Here are Fermi velocity and degree of spin polarisation near the Fermi level for 13 crystals of two elements. The calculations used r2SCAN and were carried out in VASP 6.6.1. The mean atomic mass is derived from the formula, not from the calculations.

```
crystal              mean Fermi velocity (×10⁵ m/s)  mean atomic mass (u)  degree of spin polarisation (%)
TbSe (rock salt)                               0.74                118.95                             91.7
HfRu3 (Cu3Au type)                             4.90                120.42                              2.5
MnRu (CsCl type)                               6.08                 78.00                             61.1
CoNi (NiAs type)                               3.47                 58.81                             72.7
TiN (WC type)                                  2.92                 30.94                             39.6
Ce3Sn (Cu3Au type)                             1.71                134.77                             48.3
TmP (rock salt)                                1.16                 99.95                             91.6
CoW (R-3m)                                     4.85                121.39                             10.0
Ni2Pd (P-3m1)                                  3.02                 74.60                             75.5
MnZn2 (P4/mmm)                                 6.71                 61.90                             33.3
Ag2Mo (Immm)                                   4.07                103.90                             48.0
Fe2P (antifluorite)                            2.97                 47.55                             73.4
Ni3Pd (Fm-3m)                                  3.59                 70.62                             72.2
```

The degree of spin polarisation near the Fermi level ranges from 2.5 % for HfRu3 to 91.7 % for TbSe. A higher degree of spin polarisation near the Fermi level tends to go with a lower Fermi velocity.

Ni3Pd and TiN run against this tendency. The degree of spin polarisation near the Fermi level of Ni3Pd is higher, at 72.2 % against 39.6 %. Yet its Fermi velocity is higher, at 3.59 ×10⁵ m/s against 2.92 ×10⁵ m/s. The tendency also fails for CoNi and Ce3Sn. CoNi has the higher degree of spin polarisation near the Fermi level of the two, with 72.7 % compared to 48.3 %. Its Fermi velocity of 3.47 ×10⁵ m/s is nevertheless higher than the 1.71 ×10⁵ m/s of Ce3Sn.